### Crystals of three elements: minimum direct gaps

I ran HSE06 calculations in VASP for 14 crystals of three elements. The table gives their minimum direct gaps. The structures were not relaxed with the method used here. That step was done with PBE. The mean atomic mass is simply taken from the composition.

```
crystal   structure  mean atomic mass (u)  minimum direct gap (eV)
Si4SnC5       I-4m2                 29.11                      2.1
La3LuO6          Pm                 68.77                      5.6
PbSb2O6       P-31m                 60.75                      3.5
ZnHgSe2        P3m1                105.98                      0.7
HfCd2O4        Pbam                 66.76                      2.8
Ga5As2P3      I-4m2                 59.14                      1.9
In2AsP           C2                 83.88                      0.7
Pb6TeSe5       P3m1                147.14                      1.4
RbTaO3          R3m                 62.88                      4.5
Li7Cu2N3       R-3m                 18.14                      1.8
Al2AsP          R3m                 39.96                      2.9
Ti3SnS8       P-4m2                 43.23                      0.3
ZrSiO4         Cmmm                 30.55                      3.0
B2TeS2       I4_1md                 42.67                      2.7
```

La3LuO6 comes out with the largest minimum direct gap, 5.6 eV. At the other end is Ti3SnS8, with 0.3 eV. Sorting by mean atomic mass doesn't bring the minimum direct gap into any clear order. Averaged over the 5 crystals that contain oxygen, the minimum direct gap is 3.9 eV. For the rest it is 1.6 eV.